### Outward shift of the neighbours, defect formation energy and maximum shift of a host atom of point defects in crystals that contain arsenic

The outward shift of the neighbours, defect formation energy and maximum shift of a host atom in this table came from MACE-MPA-0 calculations run in MACE 0.3.16, one for each of the 12 point defects in crystals that contain arsenic.

```
crystal     crystal structure                                               defect  mean outward shift of neighbours (Å)  defect formation energy (eV)  max. shift of a host atom (Å)
CdCoAs                 P4/nmm                         As vacancy, cell of 23 atoms                                 0.202                         1.264                           0.54
GaAs                NiAs type                         As vacancy, cell of 35 atoms                                 0.266                         0.296                           0.28
YCuAs2                 P4/nmm                          Y vacancy, cell of 31 atoms                                -0.045                         4.128                           0.19
In4AsP3                 I-42m            P vacancy (site 2 of 2), cell of 31 atoms                                -0.389                         1.926                           0.40
AlInSbAs               P222_1                         Al vacancy, cell of 31 atoms                                -0.200                         1.653                           0.32
Ta2AsP                   Imm2  Ta vacancy (next to 4 As and 2 P), cell of 35 atoms                                -0.093                         1.993                           0.11
AlGaSbAs                 P3m1                  As-on-Sb antisite, cell of 36 atoms                                -0.141                        -0.492                           0.15
Al4InAs2P3                R3m    Al-on-As antisite (site 1 of 2), cell of 30 atoms                                 0.078                         2.638                           0.10
AlInAsP                  Pmm2                   P-on-As antisite, cell of 32 atoms                                -0.076                        -0.162                           0.10
TaNb7As2P6                 Cm          As vacancy (next to 6 Nb), cell of 31 atoms                                 0.009                         2.832                           0.05
AlGa5As3P3                 Pm           As vacancy (site 2 of 3), cell of 23 atoms                                -0.402                         2.815                           0.52
ScBAs2                     Cm           As vacancy (site 3 of 6), cell of 35 atoms                                 0.711                         2.077                           1.61
```

Put side by side, maximum shift of a host atom and defect formation energy showed no clear relation for these crystals. The As vacancy in ScBAs2 stood out with the largest maximum shift of a host atom of the set, 1.61 Å, and the As vacancy in TaNb7As2P6 with the smallest maximum shift of a host atom, 0.05 Å.

All defects were taken as neutral, with energies referred to atoms exchanged with the pure elements.